## Crystals that contain zinc, density of states near the Fermi level and formation energy

I calculated the density of states near the Fermi level and formation energy of 14 crystals that contain zinc with PBE in GPAW 26.7.0, and the table below lists the results.

```
crystal	structure	DOS within 0.2 eV of the Fermi level (states/eV per atom)	formation energy (eV/atom)
Nb3Zn4W3	Amm2	0.395	0.167
Ti3Zn4W3	Amm2	0.926	0.151
ZnAl3	Cu3Au type	0.373	0.021
ZnCo2As	Heusler	0.483	-0.006
YNbZnNi	Pm	1.025	-0.052
Zn2Ga2Au	Ccc2	0.307	-0.059
ZnCo3N	Pm-3m	0.860	-0.070
ZnHgBiBr	P3m1	0.191	-0.189
SrZnAlSi2	P3m1	0.373	-0.193
ZnPt6Sn	P4/mmm	0.738	-0.348
ZnCuS2	P3m1	0.517	-0.476
ZnAl3FeNi3	P4mm	0.599	-0.476
Zn3Ga3Pt4	P2/m	0.370	-0.524
Hf2Zn3Rh3	P4mm	0.457	-0.530
```

Of all rows, YNbZnNi shows the highest density of states near the Fermi level, at 1.025 states/eV per atom. The lowest density of states near the Fermi level belongs to ZnHgBiBr, at 0.191 states/eV per atom. There is no clear trend linking the density of states near the Fermi level to the formation energy across these rows. For ZnAl3 and Zn3Ga3Pt4 the density of states near the Fermi level is almost the same (0.373 states/eV per atom, 0.370 states/eV per atom). The formation energy is not: 0.021 eV/atom for ZnAl3, -0.524 eV/atom for Zn3Ga3Pt4.